## Calculated distance to the site's neighbours, density of states near the Fermi level and substitution energy of niobium-doped crystals

We calculate the distance to the site's neighbours, density of states near the Fermi level and substitution energy of 9 niobium-doped crystals with PBE in Quantum ESPRESSO, and the following table reports the results.

```
crystal     crystal structure                                                                 defect  mean distance to neighbours (Å)  DOS within 0.4 eV of the Fermi level (states/eV per atom)  substitution energy (eV)
TaSiC2                   P3m1   Nb-doped, +1.5% biaxial strain in the (0001) plane, cell of 32 atoms                           2.1011                                                        0.2                       0.1
HfTiSi4                  P2/c                                             Nb-doped, cell of 24 atoms                           2.7381                                                        0.3                      -0.1
ZrTi2VC4                 Pmmm                                             Nb-doped, cell of 32 atoms                           2.1964                                                        0.3                      -0.5
TaB2                   P6/mmm  Nb-doped, +0.75% biaxial strain in the (0001) plane, cell of 24 atoms                           2.4498                                                        0.3                      -0.3
Zr4H7O                  P-43m                                             Nb-doped, cell of 24 atoms                           2.0351                                                        0.3                       1.5
Ti6Al16Ir7              Fm-3m                                             Nb-doped, cell of 29 atoms                           3.0733                                                        0.4                       0.0
TiN                 rock salt                                             Nb-doped, cell of 32 atoms                           2.1733                                                        0.4                       1.5
CrC                 rock salt                                             Nb-doped, cell of 32 atoms                           2.1417                                                        0.8                      -0.7
TiFeSb           half-Heusler                                             Nb-doped, cell of 24 atoms                           2.5662                                                        0.8                       0.2
```

The 3 crystals that contain carbon have a mean substitution energy of -0.4 eV, the others one of 0.5 eV. Knowing the substitution energy of a crystal in this table tells little about its distance to the site's neighbours. Each defect is neutral, and its energy counts atoms as exchanged with the pure elements.